We calculated the density, band gap, volume per atom and isotopically pure lattice thermal conductivity at 300 K of 9 crystals that contain gallium with r2SCAN, using the unnamed plane-wave code, and collected the results in the table.

```
crystal	density (g/cm³)	band gap (eV)	volume per atom (Å³)	lattice thermal conductivity at 300 K, single isotopes (W/(m K))
Al5GaAs6 (P3m1)	3.96	1.73	22.863	52.83
AlGa4As2P3 (R3m)	4.28	1.61	21.282	32.76
GaIn2As2P (I-4m2)	5.19	0.51	25.609	24.56
Ga2InSb2P (P3m1)	5.24	0.00	27.926	8.74
Ga4B2Sb3As3 (P3m1)	5.43	0.00	22.687	4.43
Ga3In5Sb8 (I-4m2)	5.56	0.00	32.832	11.49
Ga2InSb3 (Imm2)	5.56	0.18	30.839	16.08
GaIn4Bi2P3 (Imm2)	5.92	0.00	29.172	2.86
Ga2Ru (Fddd)	9.51	0.27	13.996	8.04
```

Among these crystals, GaIn4Bi2P3 has the lowest isotopically pure lattice thermal conductivity at 300 K (2.86 W/(m K)) and Al5GaAs6 the highest (52.83 W/(m K)). Where the isotopically pure lattice thermal conductivity at 300 K is higher, the band gap is usually larger too. One pair that goes against it is Ga3In5Sb8 (isotopically pure lattice thermal conductivity at 300 K 11.49 W/(m K), band gap 0.00 eV) and Ga2Ru (isotopically pure lattice thermal conductivity at 300 K 8.04 W/(m K), band gap 0.27 eV). Ga3In5Sb8 has the higher isotopically pure lattice thermal conductivity at 300 K, yet its band gap is smaller. The 4 crystals that contain arsenic have a mean isotopically pure lattice thermal conductivity at 300 K of 28.64 W/(m K), the others one of 9.44 W/(m K).